### Calculated work function and density of states near the Fermi level of films with (001) faces

The table below collects the work function and density of states near the Fermi level of 10 films with (001) faces, all of them calculated with PBE in Quantum ESPRESSO 7.5. The geometries on which these values rest were obtained earlier by relaxation with PBEsol.

```
crystal       crystal structure                    film  work function (eV)  DOS within 0.2 eV of the Fermi level (states/eV per atom)
HfN(001)              rock salt                  13.5 Å                 2.3                                                       0.28
Al2Cu(001)                 Immm                  16.6 Å                 4.2                                                       0.33
Ta2NbC3(001)             I4/mmm                   6.7 Å                 3.6                                                       0.38
TiN(001)              rock salt                   6.3 Å                 2.8                                                       0.39
ScS(001)              rock salt                  12.9 Å                 2.8                                                       0.52
Ni3Se4(001)                C2/m                  15.8 Å                 5.1                                                       0.62
MoB(001)                   Cmcm                   6.1 Å                 4.3                                                       0.67
IrO2(001)                rutile                   7.9 Å                 5.0                                                       0.86
Zr2PtSi(001)                  –  8 Å, Si at the surface                 3.9                                                       0.87
CsSeO4(001)            I4_1/amd                  14.6 Å                 7.3                                                       1.35
```

The density of states near the Fermi level broadly follows the work function, so that crystals whose work function is larger tend to have a density of states near the Fermi level that is higher too. A departure from this tendency is seen for Al2Cu(001) and ScS(001). Of the two, Al2Cu(001) has the larger work function, 4.2 eV compared with 2.8 eV, whereas its density of states near the Fermi level, 0.33 states/eV per atom, is lower than the 0.52 states/eV per atom of ScS(001). Among these crystals the density of states near the Fermi level is highest for CsSeO4(001), at 1.35 states/eV per atom, and lowest for HfN(001), at 0.28 states/eV per atom.